We calculated the minimum direct gaps of 19 crystals that contain indium with PBE+D3(BJ), using VASP 6.6.1, and the results are collected in the table. For the structures themselves we relied on a previous relaxation with PBEsol. The mean atomic mass comes straight from the formula and is not an outcome of the calculations.

```
crystal,mean atomic mass (u),minimum direct gap (eV)
AlIn3As4 (Cm),83.89,0.211
InAgPBr (I2_12_12_1),83.39,0.533
In4AsP3 (Cm),78.39,0.370
GaIn3As2P2 (Cm),78.25,0.234
GaIn2BAs4 (I-4),76.23,0.489
GaInAsP (Pmm2),72.61,0.340
Al2Ga3InAs6 (P31m),68.96,0.481
In2S3 (R-3c),65.16,0.816
Al3GaInAs5 (Imm2),64.01,0.968
AlInAsP (Pmm2),61.92,1.116
AlGaIn2P4 (Cm),56.28,1.280
Ga3InP4 (Cm),55.99,1.217
AlIn4N5 (C2/m),55.63,0.949
AlGaIn2N4 (Cm),47.80,0.773
Al2InP3 (P3m1),43.62,1.937
AlGaInN3 (Cm),42.26,1.304
AlInCu2O4 (P-3m1),41.61,1.386
In2SiGeO7 (Cm),40.21,2.633
AlInO3 (P6_3/mmc),37.96,2.690
```

As a rule, though not a strict one, the crystals with a higher mean atomic mass are those with a smaller minimum direct gap. One exception is InAgPBr compared with GaInAsP. Although the mean atomic mass of InAgPBr is higher, at 83.39 u against 72.61 u, its minimum direct gap of 0.533 eV is larger than the 0.340 eV of GaInAsP. No crystal in the table exceeds AlInO3 in minimum direct gap, which reaches 2.690 eV there, and none falls below AlIn3As4, at 0.211 eV.